### Calculated values: elastic constant C12, Poisson's ratio and maximum zone-centre phonon frequency without LO shift of crystals that contain oxygen

Calculations with SevenNet-l3i5 in SevenNet supplied the elastic constant C12, Poisson's ratio and maximum zone-centre phonon frequency without LO shift of the 12 crystals that contain oxygen shown in the table.

```
crystal           structure  C12 (GPa)  Poisson's ratio  max. phonon at Γ, no LO shift (cm⁻¹)
ScSbO4                  I-4       5.20           0.2779                                 855.0
Sc3ZnO                Pm-3m      60.70           0.3126                                 350.3
La2MgGeO6            P4/mmm      93.92           0.2642                                 701.5
Mg2Pt3O8               R-3m      99.28           0.3775                                 625.6
MgTiO3     cubic perovskite     106.18           0.3047                                 614.3
La2LuScO6             P-6m2     106.75           0.3094                                 594.1
W2MoO9                P-3m1     107.07           0.2771                                 994.4
Ga2InBiO6             P-3m1     120.39           0.3395                                 623.6
Lu2ScAlO6               R-3     132.73           0.2623                                 669.9
AlInO3     cubic perovskite     140.90           0.3057                                 812.9
LaFeSO2              P4/mmm     153.47           0.3118                                 462.7
HfNiO3                  R-3     165.70           0.3377                                 624.4
```

Knowing the elastic constant C12 of one of these crystals gives little indication of its Poisson's ratio. Of the entries, 4 contain scandium. Their elastic constant C12 averages 76.34 GPa, against 123.36 GPa for the others.